### Computed volume per atom and density across crystals of three elements

This table gives the volume per atom and density of 20 crystals of three elements as calculated with PBE in the unnamed plane-wave code. No calculation enters the mean atomic mass, which follows from the composition given by each formula.

\begin{tabular}{lrrrr}
\hline
crystal & structure & mean atomic mass (u) & volume per atom (Å³) & density (g/cm³) \\
\hline
MgTeF6 & Pm-3m & 33.2 & 11.66 & 4.7 \\
MgSiN & P4/mmm & 22.1 & 11.99 & 3.1 \\
Zn4SeO3 & I-42m & 48.6 & 14.53 & 5.5 \\
Zn3GeN & Pm-3m & 56.6 & 14.70 & 6.4 \\
Mg2SO & P-4m2 & 24.2 & 16.93 & 2.4 \\
Li3Ta2O & P4/mmm & 66.5 & 17.62 & 6.3 \\
ZnBe5Se6 & P31m & 48.7 & 18.29 & 4.4 \\
LiGeN & Immm & 31.2 & 19.02 & 2.7 \\
Mg3Sn3N & P4/mmm & 63.3 & 21.38 & 4.9 \\
Al3B2N & P6/mmm & 19.4 & 21.97 & 1.5 \\
Cs2ZnH4 & Pnma & 47.9 & 22.06 & 3.6 \\
ZrInS3 & cubic perovskite & 60.4 & 23.53 & 4.3 \\
BeCd4Te & P3m1 & 97.7 & 24.35 & 6.7 \\
ZnSeS & P-6m2 & 58.8 & 25.24 & 3.9 \\
Pb4TeSe3 & I4/mmm & 149.2 & 31.49 & 7.9 \\
Mg3CdTe4 & P3m1 & 87.0 & 34.94 & 4.1 \\
Cd2HgTe3 & I-4m2 & 134.7 & 36.45 & 6.1 \\
Sr3HfNb & Pm-3m & 106.9 & 38.48 & 4.6 \\
NaBI4 & I-42m & 90.2 & 45.75 & 3.3 \\
Rb3Ti3I & P4/mmm & 75.3 & 58.57 & 2.1 \\
\hline
\end{tabular}

As a rule, where the volume per atom is larger, the mean atomic mass is higher too. Compare Al3B2N with Zn4SeO3: although Al3B2N has the larger volume per atom, 21.97 Å³ as opposed to 14.53 Å³, its mean atomic mass (19.4 u) is lower than that of Zn4SeO3 (48.6 u).